Calculated shear modulus, volume per atom and elastic constant C12 of crystals of three elements

Below are 16 crystals of three elements. Their shear modulus, volume per atom and elastic constant C12 were calculated using MACE-MPA-0 as implemented in MACE 0.3.16.

| crystal | shear modulus (GPa) | volume per atom (Å³) | C12 (GPa) |
|---|---|---|---|
| CsNa2Sb (Heusler) | 5 | 33.0 | 8 |
| Mn2TeSe (R3m) | 14 | 29.5 | 28 |
| Al4CuAg (P4/mmm) | 20 | 18.4 | 33 |
| La2CuSi (P4/mmm) | 7 | 24.9 | 45 |
| CdPb2S3 (P-3m1) | 20 | 24.8 | 46 |
| Mg2Sc6C (Fm-3m) | 28 | 22.0 | 50 |
| Ga6As5P (P3m1) | 34 | 23.2 | 52 |
| Zn3CdO4 (P-4m2) | 32 | 13.4 | 64 |
| Ag2PdSn (F-43m) | 14 | 18.3 | 87 |
| Mg2ZrO4 (spinel) | 53 | 11.8 | 105 |
| TiNbS4 (P-4m2) | 11 | 18.3 | 116 |
| Nb2AlCo (F-43m) | 12 | 15.4 | 140 |
| FeCo3Si4 (R3) | 136 | 10.7 | 149 |
| NbCo6W (P-6m2) | 112 | 11.9 | 170 |
| TaCo4Mo (F-43m) | 74 | 12.4 | 171 |
| PtRhW6 (P4/mmm) | 71 | 15.6 | 254 |

In most cases a crystal with a larger volume per atom has a lower elastic constant C12. One exception is PtRhW6, whose volume per atom of 15.6 Å³ is larger than the 11.8 Å³ of Mg2ZrO4, whilst its elastic constant C12, 254 GPa, is higher than 105 GPa. The mean elastic constant C12 is 158 GPa for the 4 crystals that contain cobalt and 74 GPa for the others. The elastic constant C12 ranges from 8 GPa for CsNa2Sb to 254 GPa for PtRhW6. Nb2AlCo and PtRhW6 have nearly the same volume per atom (15.4 Å³ and 15.6 Å³) but clearly different elastic constants C12 (140 GPa and 254 GPa).